Crystals that contain lithium: bulk modulus and formation energy

The table lists bulk modulus and formation energy for 9 crystals that contain lithium. I calculated all values with MACE-MPA-0 in MACE.

| crystal | bulk modulus (GPa) | formation energy (eV/atom) |
|---|---|---|
| CaLi4ZnSn2 (R-3m) | 27.16 | −0.371 |
| Li2Ga2TeS3 (C2) | 35.91 | −0.908 |
| LiLu4AlTe8 (F-43m) | 32.11 | −1.151 |
| Li4I3Br (Pm-3m) | 20.63 | −1.391 |
| LiScPb2O6 (P-31m) | 123.37 | −1.726 |
| Li6CdCl8 (Fm-3m) | 31.93 | −1.765 |
| Ca2LiInO4 (P4/mmm) | 87.67 | −2.120 |
| Li3AlGaInO6 (Cm) | 114.51 | −2.232 |
| NaLiB2O4 (C2) | 149.57 | −2.375 |

Where the bulk modulus is higher, the formation energy is mostly lower. One exception: Li2Ga2TeS3 has a higher bulk modulus than Li4I3Br, 35.91 GPa against 20.63 GPa, but its formation energy is higher, −0.908 eV/atom against −1.391 eV/atom. The tendency fails likewise for LiScPb2O6 and Ca2LiInO4. Of the two, LiScPb2O6 has the higher bulk modulus (123.37 GPa versus 87.67 GPa), but its formation energy is higher, at −1.726 eV/atom versus −2.120 eV/atom.